Calculated band gaps of crystals that contain bismuth

Calculations with LDA in SIESTA have now been completed for 11 crystals that contain bismuth, and the table presents the resulting band gaps. Prior to these calculations, the crystal structures had been relaxed with r2SCAN+rVV10. The mean atomic mass is included for reference. It is obtained from the formula and does not depend on the calculations.

```
crystal             mean atomic mass (u)  band gap (eV)
BiFeO3 (P4mm)                      62.56          0.313
NbSn2BiO6 (R3)                     63.53          1.798
Ge3Bi2Te4Se2 (R3m)                118.56          0.000
Ge2BiSbTe5 (R3m)                  123.78          0.233
Ga2GeBi2Te7 (P3m1)                126.94          0.000
SnBiSbTe4 (R-3m)                  137.12          0.380
Bi4Sb2Te8S (C2/m)                 142.15          0.207
GeBi3SbTe7 (P3m1)                 142.88          0.475
GeBi2Te4 (R3m)                    143.00          0.382
Sn3Bi6Te11Se (Cm)                 147.27          0.507
Bi4SeS (P-3m1)                    157.83          0.000
```

For these crystals, mean atomic mass and band gap appear to vary independently of each other. An almost identical mean atomic mass, 62.56 u for BiFeO3 and 63.53 u for NbSn2BiO6, does not lead to a similar band gap. The values are 0.313 eV and 1.798 eV. Taking separately the 3 crystals that contain tin, one obtains a mean band gap of 0.895 eV. The other crystals give a mean of 0.201 eV.

The band gaps reported here, calculated with LDA, are usually smaller than measured values.